**Results for crystals that contain scandium: formation energy, mean nearest-neighbour distance and band gap**

Listed are 12 crystals that contain scandium with their formation energy, mean nearest-neighbour distance and band gap, as calculated by PBE in CP2K 2026.2.

| crystal | structure | formation energy (eV/atom) | mean nearest-neighbour distance (Å) | band gap (eV) |
|---|---|---|---|---|
| ScAl6InN8 | R-3m | -1.072 | 2.0855 | 1.4 |
| LuScOs4 | P6_3mc | -0.353 | 2.7228 | 0.0 |
| Sc2BiP | R-3m | -1.112 | 2.7527 | 0.0 |
| ScTiAl2O6 | P-3m1 | -3.045 | 1.9210 | 0.0 |
| ScTaGe4 | F222 | -0.311 | 2.7065 | 0.0 |
| YMgScOs | F-43m | -0.120 | 2.9846 | 0.0 |
| ScAl3N4 | Pm | -1.457 | 1.9168 | 3.5 |
| ScBSO2 | Cc | -2.332 | 1.6192 | 3.0 |
| ScAlGa2O6 | P4/mmm | -1.484 | 2.0152 | 0.0 |
| ScGe | Cmcm | -0.828 | 2.7092 | 0.0 |
| YSc | R-3m | 0.075 | 3.4066 | 0.0 |
| ScSe | rock salt | -1.623 | 2.7394 | 0.0 |

For YSc, a mean nearest-neighbour distance of 3.4066 Å is obtained, the largest in the table. The smallest, 1.6192 Å, is obtained for ScBSO2. A general tendency is seen: as the formation energy becomes higher, the mean nearest-neighbour distance mostly becomes larger too. An exception is seen for ScAl6InN8 and ScSe: ScAl6InN8 has the higher formation energy of the two (-1.072 eV/atom against -1.623 eV/atom), yet its mean nearest-neighbour distance is smaller (2.0855 Å against 2.7394 Å).